Films with (110) faces: density of states near the Fermi level, net spin moment per atom and work function

The density of states near the Fermi level, net spin moment per atom and work function below are computed values. We got them with PBEsol in VASP, for 12 films with (110) faces.

| crystal | crystal structure | film | DOS within 0.2 eV of the Fermi level (states/eV per atom) | net moment per atom (μB) | work function (eV) |
|---|---|---|---|---|---|
| Ti3Sn(110) | Fm-3m | 9.2 Å | 1.20 | 0.105 | 3.7 |
| Ni(110) | fcc | 14.7 Å | 1.75 | 0.644 | 4.7 |
| AlFe(110) | – | 8 Å, Al at the surface | 0.98 | 0.672 | 4.6 |
| MnBe2Co(110) | Heusler | 5.6 Å | 0.68 | 0.885 | 5.0 |
| FeCo2Ni3(110) | P4mm | 6.9 Å | 1.25 | 1.358 | 4.8 |
| Cr3Te4(110) | C2/m | 7.5 Å | 0.38 | 1.429 | 4.7 |
| Fe5Cu2(110) | – | 14 Å, Cu at the surface | 0.99 | 1.625 | 4.8 |
| Fe5Ni4Pt(110) | P4/mmm | 7.2 Å | 1.08 | 1.687 | 4.8 |
| MnFe2Ni2(110) | – | 8 Å, Mn at the surface | 1.09 | 2.067 | 4.3 |
| MnFe2Co(110) | P4mm | 7.9 Å | 1.22 | 2.071 | 4.9 |
| MnTe(110) | rock salt | 9.9 Å | 0.77 | 2.170 | 4.0 |
| Mn2CoPd(110) | P4/mmm | 4.1 Å | 1.13 | 2.306 | 4.7 |

The work function runs from 3.7 eV for Ti3Sn(110) up to 5.0 eV for MnBe2Co(110). Sort by the net spin moment per atom and look at the work function. It jumps around. No clear relation. Average the work function over the 4 crystals that contain cobalt. You get 4.8 eV. Over the rest, 4.5 eV.